### Computed densities of states near the Fermi level for a set of crystals of two elements

Using rev-vdW-DF2 calculations run in CP2K, the densities of states near the Fermi level were determined for 7 crystals of two elements. The results are shown below. The crystal structures used here had been relaxed beforehand with PBEsol. The mean atomic mass listed in the table is obtained from the formula, not from the calculations.

```json
[
  {"crystal": "Si2C (P-3m1)", "DOS within 0.2 eV of the Fermi level (states/eV per atom)": 0.206, "mean atomic mass (u)": 22.7},
  {"crystal": "ZrTi3 (P6_3/mmc)", "DOS within 0.2 eV of the Fermi level (states/eV per atom)": 1.145, "mean atomic mass (u)": 58.7},
  {"crystal": "Mo2N (I4_1/amd)", "DOS within 0.2 eV of the Fermi level (states/eV per atom)": 0.671, "mean atomic mass (u)": 68.6},
  {"crystal": "WMo4 (Fmmm)", "DOS within 0.2 eV of the Fermi level (states/eV per atom)": 0.595, "mean atomic mass (u)": 113.5},
  {"crystal": "LuPd3 (Cu3Au type)", "DOS within 0.2 eV of the Fermi level (states/eV per atom)": 0.561, "mean atomic mass (u)": 123.6},
  {"crystal": "Ta2N (I4_1/amd)", "DOS within 0.2 eV of the Fermi level (states/eV per atom)": 0.393, "mean atomic mass (u)": 125.3},
  {"crystal": "HfIn (Pnma)", "DOS within 0.2 eV of the Fermi level (states/eV per atom)": 0.591, "mean atomic mass (u)": 146.7}
]
```

Here the density of states near the Fermi level varies without any evident dependence on the mean atomic mass.